Computed electron affinity and minimum direct gap of selected films with (100) faces

This table gives electron affinity and minimum direct gap for 9 films with (100) faces. None of these values are measured. They come from vdW-DF-cx calculations carried out in SIESTA 5.4.2. The crystal structures had been relaxed with PBE before these calculations.

| crystal | crystal structure | film | electron affinity (eV) | minimum direct gap (eV) |
|---|---|---|---|---|
| GeSnO4(100) | Cmmm | 6.5 Å | 7.05 | 1.00 |
| In4SeS5(100) | C2 | 19.5 Å | 5.48 | 0.44 |
| ZrTiO4(100) | P-42_1m | 4.8 Å | 4.01 | 3.58 |
| Pb5Te4Se(100) | C2/m | 19.8 Å | 3.97 | 0.85 |
| In3SbAsP(100) | Imm2 | 4.4 Å | 3.68 | 1.02 |
| SiGe(100) | Pmma | 7.9 Å, H-capped | 3.28 | 1.37 |
| KMgSb(100) | P4/nmm | 9.7 Å | 2.18 | 1.10 |
| HfO2(100) | P4_2/nmc | 9.0 Å | 1.85 | 3.34 |
| BaClF(100) | P4/nmm | 4.4 Å | 0.98 | 6.37 |

The minimum direct gap ranges from 0.44 eV for In4SeS5(100) to 6.37 eV for BaClF(100). The minimum direct gap and the electron affinity tend to move in opposite directions here: a larger minimum direct gap usually comes with a smaller electron affinity. The trend does not hold for ZrTiO4(100) and KMgSb(100). The minimum direct gap is 3.58 eV for ZrTiO4(100) and 1.10 eV for KMgSb(100), while the electron affinity is 4.01 eV and 2.18 eV respectively, so the electron affinity of ZrTiO4(100) is larger.